Crystals of space group P6/mmm: maximum zone-centre phonon frequency without LO shift, elastic constant C12 and Fermi velocity

For 7 crystals of space group P6/mmm, the maximum zone-centre phonon frequency without LO shift, elastic constant C12 and Fermi velocity were calculated with PBEsol in Quantum ESPRESSO. The values are given below.

| crystal | max. phonon at Γ, no LO shift (cm⁻¹) | C12 (GPa) | mean Fermi velocity (×10⁵ m/s) |
|---|---|---|---|
| MnB2 | 888.69 | 178 | 4.927 |
| LaCu2 | 193.38 | 88 | 5.511 |
| Zr | 147.85 | 79 | 3.379 |
| YGa2 | 276.33 | 55 | 6.431 |
| LaHg2 | 118.46 | 54 | 5.594 |
| LiZn2 | 311.27 | 43 | 10.027 |
| NaZn2 | 203.48 | 23 | 10.078 |

Elastic constant C12: maximum for MnB2 (178 GPa), minimum for NaZn2 (23 GPa). The Fermi velocity and the elastic constant C12 tend to move in opposite directions. MnB2 and Zr run against this. MnB2 has the higher Fermi velocity (4.927 ×10⁵ m/s against 3.379 ×10⁵ m/s), but its elastic constant C12, 178 GPa, is higher than the 79 GPa of Zr.